Below are 6 point defects in crystals that contain sulfur. For each, the table gives distance to the site's neighbours and change in volume per atom as calculated with PET-MAD-S 1.6 in UPET.

| crystal | crystal structure | defect | mean distance to neighbours (Å) | change in volume (%) |
|---|---|---|---|---|
| MgCdHgS3 | P3m1 | Ga-doped, cell of 24 atoms | 2.3263 | -2.214 |
| Cd2SeS | R-3m | 25% Br | 2.9191 | 0.852 |
| PdS | NiAs type | P-doped, +2% biaxial strain in the (0001) plane, cell of 36 atoms | 2.3864 | 0.048 |
| Pb3SeS2 | I4/mmm | I-doped, cell of 30 atoms | 3.3275 | 2.743 |
| SnS | Pnma | Br-doped, cell of 32 atoms | 3.0151 | 1.577 |
| Ir3S8 | R-3 | P-doped, cell of 33 atoms | 2.3110 | -0.620 |

- For change in volume per atom, the top value is 2.743 %, for I-doped Pb3SeS2. The bottom value is -2.214 %, for Ga-doped MgCdHgS3.
- There is a tendency here. Crystals with a larger distance to the site's neighbours usually have a larger change in volume per atom.
- Compare Ga-doped MgCdHgS3 with P-doped Ir3S8. Ga-doped MgCdHgS3 has the larger distance to the site's neighbours (2.3263 Å against 2.3110 Å), but its change in volume per atom is smaller (-2.214 % against -0.620 %).